Calculations with PET-OMat-S in UPET supply the Poisson's ratio and volume per atom of the 18 crystals that contain tin gathered in the following table.

```
crystal,structure,Poisson's ratio,volume per atom (Å³)
Si6GeSnC4,Cm,0.2426,13.87
Cu3Ag7Pd2Sn4,Pm,0.3883,17.74
CoNi2AuSn4,P2/m,0.3404,18.77
Sc3SnN,Pm-3m,0.2337,17.79
Si4SnC5,P3m1,0.1719,11.61
InAgSn,P3m1,0.3533,24.09
Ag2WSnO6,R-3,0.3116,12.49
Ni3SiSn3,Cm,0.3202,16.80
CsSnBrCl2,P4/mmm,0.3099,37.55
GeSnPb6C4,C2,0.2934,24.36
NbSnPbC,P3m1,0.3051,21.71
Sn2PbTe2Se,P3m1,0.2972,32.16
SiGe4Sn,Imm2,0.2211,25.25
Si3Ge2SnPb2C4,P1,0.3171,17.73
Ni2CuAu3Sn2,Amm2,0.3752,17.21
Ge6SnPb,P3m1,0.3407,27.34
LiMgSn,half-Heusler,0.3725,21.88
BeAg2SnS4,I-4,0.3437,21.61
```

In this table the volume per atom and the Poisson's ratio show no clear relation. The 5 crystals that contain silicon have a mean Poisson's ratio of 0.2546, the others one of 0.3281.